For 8 crystals of space group F-43m, the table lists Fermi velocity and maximum atomic spin moment. These are calculated values, obtained with PBE in CP2K. I should mention that the crystal structures were relaxed beforehand with PBEsol, not with the method used here. Just to be clear, the mean atomic masses are not computed results but are simply derived from the formulae.

| crystal | mean atomic mass (u) | mean Fermi velocity (×10⁵ m/s) | max. spin moment of an atom (μB) |
|---|---|---|---|
| MnAgPtPb | 141 | 6.322 | 4.4 |
| MnAgPtSn | 119 | 6.513 | 4.2 |
| MnAgPtGe | 108 | 6.174 | 4.1 |
| MnInNiAu | 106 | 6.101 | 4.1 |
| NbMnTlCo | 103 | 1.846 | 3.0 |
| MnNiAgGe | 74 | 4.847 | 4.0 |
| MnFeAgGe | 73 | 5.188 | 3.5 |
| MnFeCoGe | 61 | 1.685 | 3.0 |

The Fermi velocity is highest for MnAgPtSn, at 6.513 ×10⁵ m/s, and lowest for MnFeCoGe, at 1.685 ×10⁵ m/s. On the whole, crystals with a higher Fermi velocity also have a larger maximum atomic spin moment, though not without exceptions. There are exceptions, such as MnAgPtSn compared with MnAgPtPb. The Fermi velocity is higher for MnAgPtSn, at 6.513 ×10⁵ m/s rather than 6.322 ×10⁵ m/s, and yet the maximum atomic spin moment is smaller, at 4.2 μB rather than 4.4 μB. The series MnAgPtGe 6.174 ×10⁵ m/s, MnAgPtSn 6.513 ×10⁵ m/s, MnAgPtPb 6.322 ×10⁵ m/s shows no consistent trend in Fermi velocity down the group.